**Elastic constant C11 and electronic permittivity for crystals that contain nitrogen**

Here we collect 11 crystals that contain nitrogen. For each one the table gives the elastic constant C11 and electronic permittivity, calculated with PBEsol using the unnamed plane-wave code.

| crystal | structure | C11 (GPa) | electronic relative permittivity |
|---|---|---|---|
| HfZnGa2N4 | I-42m | 217.69 | 6.529 |
| Sr2SiGeN4 | I-4 | 288.09 | 5.481 |
| ScGaN2 | P3m1 | 259.83 | 6.500 |
| YSc2In2N5 | R-3m | 364.97 | 9.226 |
| Zr3N4 | I-43d | 117.97 | 7.381 |
| AlN | zinc blende | 286.15 | 4.646 |
| Hf2SN2 | P6_3/mmc | 296.61 | 8.963 |
| AlGa4N5 | R3m | 368.37 | 5.665 |
| Al6PN5 | P31m | 310.90 | 5.618 |
| Sc6AsN5 | P31m | 184.89 | 7.951 |
| MgSiN2 | I-42d | 309.87 | 4.522 |

Sorting by electronic permittivity does not bring any clear order into elastic constant C11 for this set. Averaged over the 3 crystals that contain aluminium, the elastic constant C11 is 321.81 GPa, compared with 254.99 GPa for the rest. The elastic constant C11 ranges from 117.97 GPa for Zr3N4 up to 368.37 GPa for AlGa4N5.